The table below lists 8 films with (110) faces that contain arsenic with their ionisation energy, electron affinity, band gap and surface energy. All of these values come from r2SCAN calculations run in the unnamed code.

| crystal | crystal structure | film | ionisation energy (eV) | electron affinity (eV) | band gap (eV) | surface energy (J/m²) |
|---|---|---|---|---|---|---|
| PdAsSe(110) | P2_13 | 4.3 Å | 5.071 | 4.887 | 0.18 | 0.7 |
| BiAsSe(110) | Pnma | 3.5 Å | 5.190 | 4.634 | 0.56 | 0.3 |
| BeSnAs2(110) | I-42d | 15.8 Å | 5.122 | 4.521 | 0.60 | 0.8 |
| BAs(110) | zinc blende | 8.5 Å | 5.403 | 4.707 | 0.70 | 1.6 |
| In2SbAs(110) | I-42d | 8.9 Å | 4.960 | 3.873 | 1.09 | 0.5 |
| InAs(110) | zinc blende | 8.7 Å | 5.147 | 3.986 | 1.16 | 0.6 |
| Sr2ZnAsP(110) | Cmc2_1 | 4.1 Å | 3.183 | 1.816 | 1.37 | 0.7 |
| In2AsP(110) | I-42d | 8.6 Å | 5.297 | 3.916 | 1.38 | 0.6 |

The band gap spans from 0.18 eV for PdAsSe(110) up to 1.38 eV for In2AsP(110). If you sort by electron affinity, the band gap tends to drop as you go along. It is a tendency, not a strict rule.

One pair that breaks the pattern is BAs(110) and BiAsSe(110). The electron affinity of BAs(110) is 4.707 eV and that of BiAsSe(110) is 4.634 eV, yet the band gap of BAs(110), 0.70 eV, is larger than the 0.56 eV of BiAsSe(110). For the 3 crystals that contain indium, the band gap averages 1.21 eV, compared with 0.68 eV for the remaining ones.